The table below lists the density of states near the Fermi level and mean nearest-neighbour distance of 10 sheets that contain titanium, all calculated with PBEsol in VASP.

```
crystal   DOS within 0.2 eV of the Fermi level (states/eV per atom)  mean nearest-neighbour distance (Å)
Ti2MoS6                                                        0.74                               2.3929
HfTiMoS6                                                       0.58                               2.4272
TiMoSe4                                                        0.57                               2.5209
TiSnTe4                                                        0.47                               2.7783
ZrTiPTe2                                                       0.47                               2.6371
TiPS4                                                          0.36                               2.1243
Ti2Se3S                                                        0.24                               2.4776
TiSnSe4                                                        0.21                               2.5832
Hf2TiSe6                                                       0.21                               2.5831
TiSnS4                                                         0.14                               2.4579
```

We find no clear pattern linking the mean nearest-neighbour distance to the density of states near the Fermi level in this set.